**Computed distance to the site's neighbours, density of states near the Fermi level and change in volume per atom for point defects in crystals that contain zirconium**

The following table gives distance to the site's neighbours, density of states near the Fermi level and change in volume per atom for 7 point defects in crystals that contain zirconium. The values were obtained with PBEsol, as implemented in the unnamed code.

```json
[
  {"crystal": "ZrOs2", "crystal structure": "P6_3/mmc", "defect": "W-doped, cell of 36 atoms", "mean distance to neighbours (Å)": 3.03, "DOS within 0.4 eV of the Fermi level (states/eV per atom)": 0.874, "change in volume (%)": -0.715},
  {"crystal": "Zr5Te4", "crystal structure": "I4/m", "defect": "4% Ta", "mean distance to neighbours (Å)": 3.08, "DOS within 0.4 eV of the Fermi level (states/eV per atom)": 0.609, "change in volume (%)": -0.550},
  {"crystal": "ZrTa4C5", "crystal structure": "C2/m", "defect": "Ti-doped, cell of 30 atoms", "mean distance to neighbours (Å)": 2.21, "DOS within 0.4 eV of the Fermi level (states/eV per atom)": 0.289, "change in volume (%)": -0.485},
  {"crystal": "Zr2Hf3N5", "crystal structure": "R-3m", "defect": "16.7% Sc", "mean distance to neighbours (Å)": 2.26, "DOS within 0.4 eV of the Fermi level (states/eV per atom)": 0.286, "change in volume (%)": -0.454},
  {"crystal": "ZrNi3", "crystal structure": "P6_3/mmc", "defect": "25% Hf", "mean distance to neighbours (Å)": 2.64, "DOS within 0.4 eV of the Fermi level (states/eV per atom)": 0.344, "change in volume (%)": -0.347},
  {"crystal": "ScZrGa2Ge2", "crystal structure": "Amm2", "defect": "Hf-doped, cell of 36 atoms", "mean distance to neighbours (Å)": 2.94, "DOS within 0.4 eV of the Fermi level (states/eV per atom)": 0.412, "change in volume (%)": -0.041},
  {"crystal": "Zr2CN", "crystal structure": "P4/mmm", "defect": "B-doped, cell of 32 atoms", "mean distance to neighbours (Å)": 2.33, "DOS within 0.4 eV of the Fermi level (states/eV per atom)": 0.222, "change in volume (%)": 1.241}
]
```

The highest density of states near the Fermi level belongs to W-doped ZrOs2 (0.874 states/eV per atom). The lowest belongs to B-doped Zr2CN (0.222 states/eV per atom). As a tendency, the density of states near the Fermi level is higher for the crystals with a larger distance to the site's neighbours. B-doped Zr2CN and Ti-doped ZrTa4C5 run against this tendency. The distance to the site's neighbours is 2.33 Å for B-doped Zr2CN and 2.21 Å for Ti-doped ZrTa4C5, but the density of states near the Fermi level of B-doped Zr2CN, 0.222 states/eV per atom, is lower than that of Ti-doped ZrTa4C5, 0.289 states/eV per atom.